**Comparing crystals that contain ruthenium by bulk moduli**

Here the calculated bulk moduli are shown for 7 crystals that contain ruthenium. The values come from r2SCAN calculations carried out in the unnamed plane-wave code. The mean atomic mass in the table is not a result of the calculations. It follows directly from the chemical formula.

```
crystal	bulk modulus (GPa)	mean atomic mass (u)
RuB2 (Pmmn)	294	40.9
Ru2Al3 (I4/mmm)	194	56.6
MoRu3 (P6_3/mmc)	319	99.8
RuIr (R-3m)	358	146.6
RuO2 (rutile)	280	44.4
ZrRu (CsCl type)	192	96.1
RuSb2 (Pnnm)	124	114.9
```

At 358 GPa, the bulk modulus of RuIr is the highest in this set, while RuSb2 has the lowest bulk modulus, 124 GPa. There is no clear connection here between the mean atomic mass and the bulk modulus.